We computed outward shift of the neighbours, maximum gap near the Fermi level and maximum shift of a host atom with r2SCAN in VASP 6.6.1 for 14 point defects in crystals that contain nitrogen, and the table gives the results.

| crystal | crystal structure | defect | mean outward shift of neighbours (Å) | max. gap near the Fermi level (eV) | max. shift of a host atom (Å) |
|---|---|---|---|---|---|
| YSc3Al2N6 | P3m1 | N vacancy (site 5 of 6), cell of 47 atoms | 0.1 | 0.29 | 0.1 |
| YSc5N6 | P2/m | Y-on-Sc antisite (site 2 of 3), cell of 24 atoms | 0.1 | 0.35 | 0.1 |
| Sr6GaN5 | P6_3/mcm | Sr vacancy, cell of 23 atoms | 0.2 | 0.53 | 0.4 |
| YSc2InN4 | I4/mmm | Y vacancy, cell of 31 atoms | 0.1 | 0.66 | 0.1 |
| Si2Ge3SnN8 | Pm | N vacancy (site 1 of 8), cell of 27 atoms | −0.1 | 0.66 | 0.6 |
| Si3Ge2SnN8 | C2 | Si vacancy (site 2 of 2), cell of 27 atoms | 0.1 | 1.13 | 0.3 |
| Si3Ge3N8 | C2 | N vacancy (site 4 of 4), cell of 27 atoms | 0.0 | 1.16 | 0.1 |
| Sc2Al3InN6 | Cm | N vacancy (next to 2 Al, 2 In and 2 Sc), cell of 35 atoms | 0.0 | 1.49 | 0.2 |
| Sc3Al2InN6 | C2 | Sc-on-Al antisite (site 2 of 2), cell of 36 atoms | 0.1 | 1.62 | 0.1 |
| CaLiN | Pnma | Ca-on-Li antisite, cell of 24 atoms | 0.1 | 1.71 | 0.2 |
| Al5InN6 | Cm | Al vacancy (site 1 of 5), cell of 35 atoms | 0.3 | 1.92 | 0.3 |
| Sc2AlIn2N5 | C2/m | Al-on-In antisite, cell of 30 atoms | −0.1 | 1.97 | 0.2 |
| Si3N4 | I-43d | Si vacancy, cell of 27 atoms | 0.1 | 3.25 | 0.2 |
| GaAlN2 | Cm | Ga-on-Al antisite (site 2 of 3), cell of 36 atoms | 0.1 | 3.40 | 0.1 |

Sorting the table by maximum gap near the Fermi level does not bring the outward shift of the neighbours into any clear order. A mean maximum gap near the Fermi level of 0.43 eV holds for the 3 crystals that contain yttrium, while the rest average 1.71 eV.